The following table collects density and volume per atom for 15 crystals of four elements. These are calculated values, obtained with LDA using CP2K 2026.2. The mean atomic mass follows from the formula alone, so it is not among the calculated results.

```
crystal              density (g/cm³)  volume per atom (Å³)  mean atomic mass (u)
MgAlGaSe4 (I-4)                  4.3                 24.27                 62.41
Ti4Al2CN (P-3m1)                 4.4                 12.88                 33.93
Rb2AgBiBr6 (P4/mmm)              4.7                 34.33                 96.72
ZnAlAsSe (R3m)                   4.6                 22.05                 61.56
Ca2CuCl2O2 (I4/mmm)              3.9                 15.02                 35.23
MgZn2CdSe4 (Cm)                  5.0                 24.18                 72.92
Al2GaInSb4 (P-4m2)               5.1                 29.48                 90.69
GaSiGeO6 (P2)                    3.1                 15.81                 29.60
Cs2ScTlCl6 (Fm-3m)               3.9                 30.81                 72.79
AlGaAsN (Pmm2)                   4.9                 15.68                 46.41
Al2Ga2AsP3 (Amm2)                3.7                 20.44                 45.16
ZrTiCo2As2 (P-4m2)               7.6                 14.75                 67.80
GaInPI (P4mm)                    5.5                 25.66                 85.60
Mg2MoN2Cl (P-6m2)                4.5                 12.92                 34.67
AlGaIn2P4 (R3m)                  4.2                 22.31                 56.28
```

Crystals with a larger volume per atom tend to have a higher mean atomic mass as well. We should not read too much into this tendency. For Al2Ga2AsP3 the volume per atom is 20.44 Å³ and for ZrTiCo2As2 it is 14.75 Å³, so Al2Ga2AsP3 has the larger volume per atom. Its mean atomic mass, however, is lower, at 45.16 u against 67.80 u. GaSiGeO6 and Ca2CuCl2O2 also go against the tendency. GaSiGeO6 has the larger volume per atom of the two, 15.81 Å³ compared with 15.02 Å³, but its mean atomic mass of 29.60 u is lower than the 35.23 u of Ca2CuCl2O2.